The table lists 13 crystals that contain osmium with their volume per atom, minimum optical phonon frequency and density of states near the Fermi level, calculated with PBEsol in VASP.

```
crystal,structure,volume per atom (Å³),min. optical phonon at Γ (cm⁻¹),DOS within 0.2 eV of the Fermi level (states/eV per atom)
Na2OsBr6,Fm-3m,28.04,-68,0.486
LuYMgOs,F-43m,20.65,91,0.593
LuYCuOs,F-43m,18.75,103,0.521
LaOs2Si2,I4/mmm,17.50,119,0.509
OsS2,rutile,17.13,44,0.273
NbOs2,cubic Laves,15.69,-81,0.999
TaAlOs2,Heusler,14.69,163,0.052
NbAlOs2,Heusler,14.68,191,0.096
OsRe3,Pm-3n,14.61,61,0.793
AlOs2Mo,Heusler,14.18,178,0.611
NiPt2Os,P4/mmm,13.66,114,1.278
VAlOs2,Heusler,13.36,196,0.273
MnCoOsSi,F-43m,11.93,200,0.582
```

Crystals with a larger volume per atom mostly have a lower minimum optical phonon frequency. LuYMgOs and NbOs2 go against this tendency: LuYMgOs has the larger volume per atom (20.65 Å³ against 15.69 Å³), yet its minimum optical phonon frequency, 91 cm⁻¹, is higher than that of NbOs2, -81 cm⁻¹. LaOs2Si2 and OsRe3 form a further exception: LaOs2Si2 has the larger volume per atom (17.50 Å³ against 14.61 Å³), yet its minimum optical phonon frequency of 119 cm⁻¹ is higher than the 61 cm⁻¹ of OsRe3. The volume per atom is 14.68 Å³ for NbAlOs2 and 14.61 Å³ for OsRe3, nearly the same. The minimum optical phonon frequency, however, is 191 cm⁻¹ for NbAlOs2 and 61 cm⁻¹ for OsRe3. Replacing one element by the next one down its group lowers the minimum optical phonon frequency each time: VAlOs2 196 cm⁻¹, NbAlOs2 191 cm⁻¹, TaAlOs2 163 cm⁻¹.

The phonon table lists imaginary frequencies as negative values. Where such values appear, the structure cannot be stable in the form used for the calculation.